Listed are 6 sheets that contain sulfur with their effective hole mass and ionisation energy, each calculated with PBE+D3(BJ) in the unnamed code.

```
crystal            form  hole mass (mₑ)  ionisation energy (eV)
LuBiS2O    single layer             0.1                    4.89
PtSnSe2S2      2 layers             0.3                    5.33
InS            5 layers             0.8                    5.59
SnSeS          3 layers             0.5                    6.08
Sn3Se2S4   single layer             0.5                    6.44
SiS2       single layer             1.4                    6.47
```

The effective hole mass and the ionisation energy tend to increase together across the table. An exception is InS: its effective hole mass is larger than that of Sn3Se2S4 (0.8 mₑ against 0.5 mₑ), yet its ionisation energy is lower (5.59 eV against 6.44 eV). Of the crystals listed, SiS2 has the highest ionisation energy, at 6.47 eV, and LuBiS2O the lowest ionisation energy, at 4.89 eV.